## Calculated minimum direct gaps for crystals that contain zirconium

The table lists minimum direct gaps for 6 crystals that contain zirconium, calculated with HSEsol in the unnamed code. Geometries come from an earlier relaxation with PBE+D3(BJ). Unlike the other columns, the mean atomic mass needs no calculation: the formula fixes it.

| crystal | minimum direct gap (eV) | mean atomic mass (u) |
|---|---|---|
| ZrHfSi2O8 (C2/m) | 4.3 | 38 |
| ZrS2 (CdI2 type) | 2.2 | 52 |
| Zr2Se3S (P3m1) | 1.6 | 75 |
| ZrSeS (P-3m1) | 1.3 | 67 |
| Zr3HfSe8 (P-3m1) | 0.8 | 90 |
| ZrHfTi2Se8 (Pmm2) | 0.7 | 83 |

The minimum direct gap ranges from 0.7 eV for ZrHfTi2Se8 to 4.3 eV for ZrHfSi2O8. Where the mean atomic mass is higher, the minimum direct gap is smaller in most cases. Zr2Se3S and ZrSeS run against this: Zr2Se3S has the higher mean atomic mass (75 u against 67 u), yet its minimum direct gap is larger, 1.6 eV against 1.3 eV.